Calculated minimum direct gaps for crystals of three elements

Below are calculated minimum direct gaps for 15 crystals of three elements. Method: SCAN, program: VASP. These runs start from structures that r2SCAN had already relaxed. No calculation is behind the mean atomic mass. It is read off the formula.

```
crystal   structure  mean atomic mass (u)  minimum direct gap (eV)
ZnCd5Te6       P31m                116.09                     1.02
Cs2SeBr6      Fm-3m                 91.58                     2.36
Y4P2Te3       P-43m                 88.93                     0.34
MoTeS           R3m                 85.20                     1.46
ZnHgS2           Cm                 82.52                     0.76
ZnPbO2       P2_1/m                 76.14                     2.15
LaSc3Se6       Imm2                 74.76                     1.01
Hf3SnO8       P-4m2                 65.18                     3.26
NaZn4As3     P4/mmm                 63.66                     0.32
AgReO4       I4_1/a                 59.68                     2.32
KYS2           R-3m                 48.03                     3.46
ZrSiO4     I4_1/amd                 30.55                     5.46
SiGeO4           C2                 27.45                     5.02
AlPO4        P3_121                 20.33                     6.54
MgSiO3          R3c                 20.08                     6.43
```

On the whole, minimum direct gap goes down as mean atomic mass goes up: where the mean atomic mass is higher, the minimum direct gap tends to be smaller. Compare Cs2SeBr6 and NaZn4As3: Cs2SeBr6 has a mean atomic mass of 91.58 u and NaZn4As3 one of 63.66 u, so Cs2SeBr6 has the higher mean atomic mass. Its minimum direct gap is larger, though: 2.36 eV for Cs2SeBr6, 0.32 eV for NaZn4As3.